Calculated volume per atom and band gap of crystals that contain oxygen

Using VASP 6.6.1, the volume per atom and band gap of 14 crystals that contain oxygen were calculated with PBEsol. The results are tabulated below.

| crystal | structure | volume per atom (Å³) | band gap (eV) |
|---|---|---|---|
| Mg2VFeO6 | P4/mmm | 10.04 | 0.0 |
| K3Re2Br10O | I4/mmm | 30.08 | 0.0 |
| LuScMn2O6 | P-3m1 | 11.30 | 0.0 |
| Cd2PbO4 | Pbam | 13.44 | 0.0 |
| BaSc2SnO6 | P4/mmm | 13.49 | 0.0 |
| HfNb3O8 | I-42m | 10.48 | 0.0 |
| ZnAl4SnO8 | C2/m | 10.59 | 0.3 |
| W3MoO12 | Cm | 13.96 | 1.1 |
| La2TiSnO6 | R-3 | 14.19 | 1.1 |
| Sn2O3 | P2_1/c | 13.89 | 1.2 |
| MgAlInO4 | R3m | 11.20 | 2.6 |
| Ca3WO6 | P2_1/c | 12.76 | 3.2 |
| NaLiO | P4/nmm | 10.07 | 3.4 |
| Ti4GeSnO12 | C2 | 17.75 | 3.5 |

No clear relation between the volume per atom and the band gap is seen in this table.